For 10 crystals of space group Fm-3m the table gives band gaps. The numbers were calculated with BLYP, run in VASP. The crystal structures were relaxed beforehand with PBEsol, a different method from the one used here. Mean atomic mass is read off the composition, so it is not a result of the runs.

```
crystal    band gap (eV)  mean atomic mass (u)
Cs2SiF6              7.4                 45.32
Cs2GeF6              6.4                 50.27
Cs2SnF6              5.8                 55.39
K2ScTlBr6            2.7                 80.70
K2AlTlBr6            2.6                 78.90
BaSrTi2O6            1.8                 41.67
K2GaTlBr6            1.2                 83.17
ZrVF6                1.0                 32.02
K2TlSbBr6            0.8                 88.38
ZrTaF6               0.0                 48.27
```

Cs2SiF6 has the largest band gap in the table, 7.4 eV, while ZrTaF6 has the smallest, 0.0 eV. There is no clear pattern between band gap and mean atomic mass across these crystals. For the 3 crystals that contain caesium, the mean band gap comes to 6.5 eV. The others average 1.4 eV. Cs2SiF6 7.4 eV, Cs2GeF6 6.4 eV, Cs2SnF6 5.8 eV: going down the group, the band gap falls at every step. Calculated with BLYP, band gaps are usually smaller than what is measured.